Computed values for crystals that contain gallium: mean nearest-neighbour distance and formation energy

The table lists the mean nearest-neighbour distance and formation energy of 8 crystals that contain gallium, calculated with LDA in CP2K. The mean atomic mass in the table is fixed by the formula of each crystal, so no calculation is needed for it.

| crystal | mean nearest-neighbour distance (Å) | formation energy (eV/atom) | mean atomic mass (u) |
|---|---|---|---|
| Cr4GaTlC2 (P-6m2) | 2.139 | −0.02 | 63.3 |
| GaIn2Bi2P (I-4m2) | 2.644 | −0.02 | 124.7 |
| GaSbTeSe2 (P3m1) | 2.760 | −0.24 | 95.4 |
| AlGa2In3P6 (Cm) | 2.402 | −0.33 | 58.1 |
| Ga2AsP (R3m) | 2.364 | −0.37 | 61.3 |
| GaAlAs2 (Pm) | 2.432 | −0.40 | 61.6 |
| Ga2TeSe (P-6m2) | 2.480 | −0.42 | 86.5 |
| AlGa2B3N6 (P3m1) | 1.750 | −0.54 | 23.6 |

With 2.760 Å, the mean nearest-neighbour distance of GaSbTeSe2 is the largest in the table. The mean nearest-neighbour distance of AlGa2B3N6, 1.750 Å, is the smallest. As a tendency, a higher mean atomic mass goes with a larger mean nearest-neighbour distance. A few crystals may depart from it. Compare Cr4GaTlC2 with AlGa2In3P6: the mean atomic mass is higher for Cr4GaTlC2 (63.3 u) than for AlGa2In3P6 (58.1 u), while the mean nearest-neighbour distance of Cr4GaTlC2 (2.139 Å) is smaller than that of AlGa2In3P6 (2.402 Å). This is an exception to the tendency.